Here we look at 7 crystals of the NiAs type. Their basal-plane Drude plasma energy, volume per atom, Fermi velocity and density were calculated with PBEsol, using VASP, and are collected in the table.

```
crystal  basal-plane Drude plasma energy (eV)  volume per atom (Å³)  mean Fermi velocity (×10⁵ m/s)  density (g/cm³)
CuS                                      4.79                 14.22                             4.7            5.584
ZrAs                                     3.43                 20.32                             4.2            6.788
GaPb                                     7.50                 25.94                            10.2            8.862
CdRh                                     3.83                 19.48                             4.9            9.177
LiAu                                     3.70                 18.00                             8.2            9.428
RhSn                                     6.90                 18.78                             7.7            9.800
CdAu                                     7.33                 21.70                            11.3           11.839
```

Looking down the basal-plane Drude plasma energy column, the largest value belongs to GaPb (7.50 eV) and the smallest to ZrAs (3.43 eV). If we order the crystals by basal-plane Drude plasma energy, the Fermi velocity mostly increases along the list as well. Check CuS and LiAu for yourself. CuS has the higher basal-plane Drude plasma energy (4.79 eV, against 3.70 eV for LiAu), yet its Fermi velocity (4.7 ×10⁵ m/s) is lower than that of LiAu (8.2 ×10⁵ m/s).